The table lists the work function and density of states near the Fermi level of 13 films with (0001) faces, calculated with LDA in SIESTA. The crystal structures were relaxed with PBE before these calculations.

```
crystal          crystal structure                     film  work function (eV)  DOS within 0.2 eV of the Fermi level (states/eV per atom)
TaW3(0001)                    R-3m                    5.6 Å                3.86                                                      0.954
Mn3Al3Ir2(0001)                  –   8 Å, Al at the surface                4.72                                                      0.955
WPb2(0001)                  P6_222                   10.2 Å                4.28                                                      0.894
Mn3Ir(0001)                      –   8 Å, Mn at the surface                5.08                                                      1.221
Cu(0001)                         –  13 Å, Cu at the surface                5.09                                                      0.337
Fe2O3(0001)                   R-3c                    8.9 Å                4.13                                                      1.111
WMo3(0001)                    R-3m                    5.5 Å                3.89                                                      1.129
Ru(0001)                       hcp                   17.2 Å                5.09                                                      1.015
Co(0001)                       hcp                   18.1 Å                5.02                                                      0.939
Li3Al2(0001)                  R-3m                   18.8 Å                4.08                                                      0.389
TaSi2(0001)                 P6_222                    8.8 Å                4.31                                                      0.762
Cu2Rh(0001)                      –  13 Å, Rh at the surface                5.78                                                      0.962
Fe3Ni2(0001)                  R-3m                    4.1 Å                4.53                                                      1.220
```

Sorting by density of states near the Fermi level does not produce any recognizable order in the work function. A mean work function of 4.01 eV is found for the 3 crystals that contain tungsten. The other crystals average 4.78 eV.

Despite a similar density of states near the Fermi level of 0.954 states/eV per atom for TaW3(0001) and 0.939 states/eV per atom for Co(0001), the two differ in work function: 3.86 eV against 5.02 eV. The largest and smallest values of work function are found for Cu2Rh(0001) (5.78 eV) and TaW3(0001) (3.86 eV) respectively.